The following table holds defect formation energy, maximum gap near the Fermi level and maximum atomic spin moment of 9 point defects in crystals that contain oxygen, as computed with PBEsol in the unnamed plane-wave code.

| crystal | crystal structure | defect | defect formation energy (eV) | max. gap near the Fermi level (eV) | max. spin moment of an atom (μB) |
|---|---|---|---|---|---|
| GaCuW2O8 | P2 | H interstitial, cell of 25 atoms | 0.59 | 0.28 | 0.275 |
| PdN2O6 | – | N vacancy, sheet, cell of 35 atoms | 2.14 | 0.79 | 0.268 |
| ZrHfSO3 | Pmm2 | Zr interstitial, cell of 25 atoms | 0.24 | 1.21 | 0.011 |
| InGaZnO4 | Imma | Zn-on-In antisite, cell of 28 atoms | 1.88 | 1.38 | 0.124 |
| MgZnO2 | P3m1 | Mg vacancy, +2% biaxial strain in the (0001) plane, cell of 35 atoms | 8.45 | 1.82 | 0.241 |
| BaSr2Ti3O9 | P-3m1 | Ti vacancy (site 1 of 2), cell of 29 atoms | 15.34 | 1.93 | 0.529 |
| HfTiO4 | Pc | Ti vacancy, cell of 23 atoms | 15.45 | 2.43 | 0.680 |
| MgTiO3 | – | Mg-on-Ti antisite, sheet, cell of 30 atoms | 6.88 | 3.17 | 0.284 |
| AlPO4 | I-4 | P vacancy, −1.5% biaxial strain in the (001) plane, cell of 47 atoms | 17.00 | 3.27 | 1.031 |

- The defect formation energy and the maximum atomic spin moment tend to rise together here: a higher defect formation energy usually comes with a larger maximum atomic spin moment.
- Compare the Mg vacancy in MgZnO2 with the H interstitial in GaCuW2O8: the defect formation energy of the Mg vacancy in MgZnO2 is higher (8.45 eV against 0.59 eV), and still its maximum atomic spin moment is smaller, at 0.241 μB against 0.275 μB.
- Among these crystals, the P vacancy in AlPO4 shows the largest maximum atomic spin moment (1.031 μB), while the Zr interstitial in ZrHfSO3 shows the smallest (0.011 μB).

The energies listed are for neutral defects, where atoms move to or from the pure elements.